### Computed degrees of spin polarisation near the Fermi level across crystals of space group P4/mmm

Here we compare degrees of spin polarisation near the Fermi level for 9 crystals of space group P4/mmm. The values come from calculations with PBE, run in GPAW 26.7.0. The formula fixes the mean atomic mass. It is not an output of the calculations.

```
crystal,mean atomic mass (u),degree of spin polarisation (%)
Mn3Zn2Tl,83,38
Mn6ZnGe,58,39
Ca2TaFeO6,41,51
Fe3CoNi2,57,54
Fe2NiRh,68,73
NaNb2FeO6,36,73
Ca2TiCrO6,28,100
Sr2TiCrO6,37,100
Ba2TiCrO6,47,100
```

Group the crystals by whether they contain titanium. There are 3 that do, with a mean degree of spin polarisation near the Fermi level of 100 %. The others have a mean of 55 %. In most cases, the mean atomic mass is lower when the degree of spin polarisation near the Fermi level is higher. This is a tendency, not a law. Fe2NiRh goes against this. Its degree of spin polarisation near the Fermi level is higher than that of Ca2TaFeO6, 73 % against 51 %. Yet its mean atomic mass is higher: 68 u against 41 u. The same happens with Ba2TiCrO6 and NaNb2FeO6. Here Ba2TiCrO6 has a higher degree of spin polarisation near the Fermi level (100 %, compared with 73 % for NaNb2FeO6). Its mean atomic mass, however, is higher. The values are 47 u for Ba2TiCrO6 and 36 u for NaNb2FeO6.

Not all of these crystals may be possible to make. The calculations do not settle this, and some exist only on paper.